The table below lists the effective hole masses of 9 crystals of space group P-3m1 that contain oxygen, as calculated with LDA in GPAW. The calculations were performed on structures that had been relaxed beforehand with PBE. The mean atomic mass listed in the table is obtained from the formula and not from the calculations.

```
crystal	mean atomic mass (u)	hole mass (mₑ)
RbAu3O2	118.06	0.62
RbAg3O2	73.51	0.73
Ba2SrSn3O9	57.49	0.99
Mg2ZnO3	27.00	1.07
YScAl2O6	28.38	1.17
LuYAl2O6	41.38	1.27
SrHfAl2O6	41.61	1.43
LaYAl2O6	37.78	1.68
RbLi3O2	23.05	5.85
```

At 5.85 mₑ, the effective hole mass of RbLi3O2 is the largest in this set. That of RbAu3O2, at 0.62 mₑ, is the smallest. In general, crystals with a higher mean atomic mass have a smaller effective hole mass, although the relation is not strict. One exception is SrHfAl2O6, compared with Mg2ZnO3. Although the mean atomic mass of SrHfAl2O6 is higher (41.61 u against 27.00 u), its effective hole mass (1.43 mₑ) is larger than that of Mg2ZnO3 (1.07 mₑ).